The table contains 9 crystals that contain phosphorus together with their maximum atomic spin moment, density and density of states near the Fermi level, which were calculated with PBEsol in VASP 6.6.1. The mean atomic mass followed from the formula and was therefore not one of the calculated results.

| crystal | max. spin moment of an atom (μB) | density (g/cm³) | DOS within 0.2 eV of the Fermi level (states/eV per atom) | mean atomic mass (u) |
|---|---|---|---|---|
| BaCo2P2 (I4/mmm) | 0.311 | 6.09 | 0.80 | 63 |
| V3P2Se3 (P-62m) | 0.714 | 5.95 | 0.80 | 56 |
| MnP (NiAs type) | 1.193 | 5.99 | 0.78 | 43 |
| BaMn2P2 (P-3m1) | 1.840 | 5.55 | 0.73 | 62 |
| Cr3GaP (Pm-3m) | 1.999 | 5.65 | 0.87 | 51 |
| Cr2Cu2AsP (P4mm) | 2.474 | 7.32 | 0.48 | 56 |
| MnCoP (P-62m) | 2.608 | 7.39 | 0.60 | 48 |
| EuScMn4P4 (P2/m) | 6.353 | 5.83 | 0.78 | 54 |
| EuCd2P2 (P-3m1) | 6.570 | 6.62 | 0.44 | 88 |

Crystals with a larger maximum atomic spin moment tended to have a lower density of states near the Fermi level. This did not hold for Cr3GaP and MnP. The maximum atomic spin moment of Cr3GaP was larger, 1.999 μB against 1.193 μB, yet its density of states near the Fermi level was higher, 0.87 states/eV per atom against 0.78 states/eV per atom. The largest maximum atomic spin moment in the table was found for EuCd2P2, at 6.570 μB, while the smallest maximum atomic spin moment was that of BaCo2P2, at 0.311 μB.